Mean nearest-neighbour distance and maximum zone-centre phonon frequency without LO shift for crystals of space group P3m1 that contain chlorine

The table lists 13 crystals of space group P3m1 that contain chlorine. For each, it gives the mean nearest-neighbour distance and maximum zone-centre phonon frequency without LO shift. The values were calculated with PBEsol in VASP.

```
crystal   mean nearest-neighbour distance (Å)  max. phonon at Γ, no LO shift (cm⁻¹)
BeCdNCl                                  1.88                               1095.50
LuCuNCl                                  2.09                                636.77
Li2ICl                                   2.44                                390.98
LiCuBrCl                                 2.36                                373.54
Mg2SbCl                                  2.61                                318.50
Hg2PCl                                   2.54                                293.34
Ca2PCl                                   2.78                                270.32
Ca2AsCl                                  2.81                                250.38
Ca2SbCl                                  2.87                                238.21
Cu2ICl                                   2.37                                236.93
Ca2BiCl                                  2.88                                234.37
Ag2BrCl                                  2.58                                189.40
Sr2SbCl                                  3.03                                177.89
```

Sr2SbCl had the largest mean nearest-neighbour distance in the table, 3.03 Å. BeCdNCl had the smallest, 1.88 Å. A higher maximum zone-centre phonon frequency without LO shift generally went with a smaller mean nearest-neighbour distance. This was a tendency, not a strict rule. Mg2SbCl went against this. Its maximum zone-centre phonon frequency without LO shift was higher than that of Cu2ICl (318.50 cm⁻¹ against 236.93 cm⁻¹). Yet its mean nearest-neighbour distance was larger: 2.61 Å against 2.37 Å. Cu2ICl and Ca2BiCl had nearly the same maximum zone-centre phonon frequency without LO shift, 236.93 cm⁻¹ and 234.37 cm⁻¹. Their mean nearest-neighbour distance differed clearly: 2.37 Å against 2.88 Å.